Results for work function and surface energy of films with (11-20) faces

The work function and surface energy of 14 films with (11-20) faces were calculated with PBEsol by means of GPAW. The values are reported in the table below.

| crystal | crystal structure | film | work function (eV) | surface energy (J/m²) |
|---|---|---|---|---|
| CeTiS2(11-20) | R-3m | 5.6 Å | 2.787 | 1.09 |
| Ti2AlC(11-20) | P6_3/mmc | 4.6 Å | 3.773 | 2.68 |
| Al2In(11-20) | CdI2 type | 7.5 Å | 3.953 | 0.63 |
| AuSnBi(11-20) | P3m1 | 10.5 Å | 4.181 | 0.61 |
| FeCo2(11-20) | P-3m1 | 3.7 Å | 4.314 | 2.82 |
| NbMoAs2(11-20) | P-6m2 | 7.9 Å | 4.332 | 1.41 |
| CoAg(11-20) | R-3m | 6.7 Å | 4.435 | 1.43 |
| SiC7(11-20) | P3m1 | 5.3 Å | 4.493 | 0.87 |
| Al2GaCo2(11-20) | P3m1 | 4.0 Å | 4.514 | 1.87 |
| ZnSnN2(11-20) | P-6m2 | 3.6 Å | 4.540 | 1.08 |
| Al2GaNi2(11-20) | P3m1 | 4.0 Å | 4.662 | 1.76 |
| CoPdO2(11-20) | R-3m | 8.4 Å | 4.679 | 1.73 |
| CuPt(11-20) | R-3m | 6.8 Å | 4.729 | 2.21 |
| PtTeSe(11-20) | P3m1 | 9.8 Å | 4.740 | 0.95 |

At one end of the range lies PtTeSe(11-20), with a work function of 4.740 eV, and at the other end lies CeTiS2(11-20), with a work function of 2.787 eV. Within this set of crystals, the surface energy shows no evident dependence on the work function.